# Densities of states near the Fermi level of crystals of space group Pm-3m

Using Elk 10.4.9 at the LDA level, the densities of states near the Fermi level were computed for 14 crystals of space group Pm-3m, and the table below reports them. Structural relaxation was carried out earlier with r2SCAN, and the relaxed structures served as input for these calculations. While the other values are calculated, the mean atomic mass is simply obtained from the chemical formula.

| crystal | DOS within 0.2 eV of the Fermi level (states/eV per atom) | mean atomic mass (u) |
|---|---|---|
| Hf4O | 0.740 | 146 |
| Zr4O | 0.789 | 76 |
| Ti4O | 0.848 | 41 |
| LaB6 | 0.135 | 29 |
| Bi | 0.570 | 209 |
| YB6 | 0.122 | 22 |
| Sb | 0.500 | 122 |
| Sn | 0.593 | 119 |
| Lu3TlC | 0.126 | 148 |
| SrP6 | 0.418 | 39 |
| Sc3GaO | 0.600 | 44 |
| Sc3ZnO | 0.427 | 43 |
| Lu3AlC | 0.231 | 113 |
| Cd4Te3S | 0.484 | 108 |

Looking at the density of states near the Fermi level column, Ti4O stands at the top with 0.848 states/eV per atom, whereas YB6, at 0.122 states/eV per atom, has the lowest density of states near the Fermi level of the table. No clear connection between the density of states near the Fermi level and the mean atomic mass can be seen in these results. If the crystals that contain oxygen are taken separately, their 5 values of density of states near the Fermi level average 0.681 states/eV per atom, whereas the others average 0.353 states/eV per atom.